For 7 crystals of space group P2_1/c that contain oxygen, the density and volume per atom below were calculated with PBE in VASP 6.6.1. The formula alone fixes the mean atomic mass, so it is not a result of the calculations.

```
crystal,density (g/cm³),volume per atom (Å³),mean atomic mass (u)
TaBiO,11.18,20.1,135.31
HfO2,9.98,11.7,70.16
ZrO2,5.68,12.0,41.07
GaO2,5.37,10.5,33.91
La2O3,4.69,23.1,65.16
VO2,4.61,9.9,27.65
TiO2,4.44,9.9,26.62
```

As a tendency, the volume per atom is larger where the mean atomic mass is higher. An exception: TaBiO has a higher mean atomic mass than La2O3 (135.31 u against 65.16 u), and still its volume per atom of 20.1 Å³ is smaller than that of La2O3, 23.1 Å³. Across TiO2 9.9 Å³, ZrO2 12.0 Å³, HfO2 11.7 Å³, where one element moves down its group, the volume per atom shows no steady trend.